The table below lists density and mean nearest-neighbour distance for 8 crystals of space group Immm. All values were calculated with r2SCAN in VASP.

| crystal | density (g/cm³) | mean nearest-neighbour distance (Å) |
|---|---|---|
| Sc2TaN3O | 6.2 | 1.95 |
| Sn3PbO8 | 7.6 | 2.07 |
| CaMg3H8 | 1.5 | 1.96 |
| Mg5Zn2S7 | 3.3 | 2.57 |
| Ni3Ru2Si10 | 5.3 | 2.34 |
| Ir3RuO8 | 10.4 | 1.96 |
| HfSn3O8 | 7.5 | 2.06 |
| SiGe3O8 | 5.8 | 1.83 |

In this set, the mean nearest-neighbour distance doesn't follow the density in any clear direction. Mg5Zn2S7 has the largest mean nearest-neighbour distance in the table, at 2.57 Å. SiGe3O8 has the smallest, at 1.83 Å.